Computed density of states near the Fermi level and mean nearest-neighbour distance for crystals that contain selenium

All values in the table were calculated with rev-vdW-DF2 in VASP 6.6.1 and give the density of states near the Fermi level and mean nearest-neighbour distance of 8 crystals that contain selenium.

| crystal | DOS within 0.2 eV of the Fermi level (states/eV per atom) | mean nearest-neighbour distance (Å) |
|---|---|---|
| Nb2Te2SeS (P3m1) | 1.2 | 2.630 |
| ZnFeSe2 (P-4m2) | 0.9 | 2.481 |
| Ni2AsPSe6 (Cm) | 0.7 | 2.352 |
| GaAgTeSe (Cm) | 0.4 | 2.680 |
| TiMo2Se4S2 (P-3m1) | 0.4 | 2.510 |
| ZrMoTe3Se (P3m1) | 0.3 | 2.752 |
| CdSnSe2 (P4/nmm) | 0.3 | 2.791 |
| ZrHf2Te2Se4 (P3m1) | 0.2 | 2.751 |

The density of states near the Fermi level is highest for Nb2Te2SeS (1.2 states/eV per atom) and lowest for ZrHf2Te2Se4 (0.2 states/eV per atom). A larger mean nearest-neighbour distance mostly goes with a lower density of states near the Fermi level. Against this tendency, Nb2Te2SeS has a larger mean nearest-neighbour distance than Ni2AsPSe6 (2.630 Å and 2.352 Å) and still a higher density of states near the Fermi level (1.2 states/eV per atom and 0.7 states/eV per atom).